The ionisation energy and band gap of 6 films that contain sulfur were computed in VASP 6.6.1 at the PBEsol+D3(BJ) level and are listed here. The geometries used here were relaxed with r2SCAN in an earlier step.

| crystal | crystal structure | film | ionisation energy (eV) | band gap (eV) |
|---|---|---|---|---|
| LaSO(110) | Cmce | 10.7 Å | 3.7 | 1.82 |
| Zn2CdSeS2(100) | I-4m2 | 4.0 Å | 5.8 | 2.22 |
| Zn2BeSe2S(11-20) | P3m1 | 3.8 Å | 6.2 | 3.11 |
| Cu2S(001) | P4_32_12 | 13.0 Å | 4.6 | 0.88 |
| La2SO2(10-11) | P-3m1 | 9.3 Å | 4.8 | 2.82 |
| SrAgSF(100) | P4/nmm | 8.1 Å | 3.9 | 0.91 |

The band gap ranges from 0.88 eV for Cu2S(001) to 3.11 eV for Zn2BeSe2S(11-20). Where the ionisation energy is higher, the band gap is usually larger too. Compare Cu2S(001) with LaSO(110): the ionisation energy is 4.6 eV against 3.7 eV, while the band gap is 0.88 eV against 1.82 eV, so Cu2S(001) has the smaller band gap despite the higher ionisation energy.